## Computed minimum optical phonon frequency and elastic constant C12 for crystals of space group P-3m1

Below are rev-vdW-DF2 values of minimum optical phonon frequency and elastic constant C12 for 17 crystals of space group P-3m1, all calculated with VASP.

| crystal | min. optical phonon at Γ (cm⁻¹) | C12 (GPa) |
|---|---|---|
| Zr2TiVS8 | -142.3 | 29.4 |
| Mg2In2Te2S3 | 20.0 | 28.8 |
| ReSeS | 20.2 | 10.8 |
| HfSeS | 22.0 | 23.9 |
| HfSnSe2S2 | 25.7 | 28.6 |
| Cd3H4O5 | 27.4 | 58.0 |
| ZrSeS | 28.3 | 22.6 |
| SnSeS | 30.5 | 30.6 |
| Mg2Al2Te2S3 | 31.9 | 29.1 |
| TiTaS4 | 36.2 | 33.8 |
| MgPb2S3 | 51.1 | 41.4 |
| Al2CdSnO6 | 53.2 | 111.8 |
| Sr2MgS3 | 91.5 | 39.7 |
| MnH2O2 | 219.8 | 55.3 |
| FeH2O2 | 259.1 | 44.2 |
| NiH2O2 | 314.2 | 70.8 |
| SiH | 384.2 | 30.0 |

A higher minimum optical phonon frequency mostly goes with a higher elastic constant C12, though not in every case. SiH runs against this trend: its minimum optical phonon frequency is higher than that of Cd3H4O5 (384.2 cm⁻¹ against 27.4 cm⁻¹), yet its elastic constant C12 is lower (30.0 GPa against 58.0 GPa). Zr2TiVS8 sits at the bottom of the minimum optical phonon frequency range with -142.3 cm⁻¹, and SiH at the top with 384.2 cm⁻¹. In this table, imaginary phonon frequencies are listed as negative values. Any negative entry therefore means that the structure is unstable in the given form. Such calculations leave open whether all of these crystals can be made. Several are so far only on paper.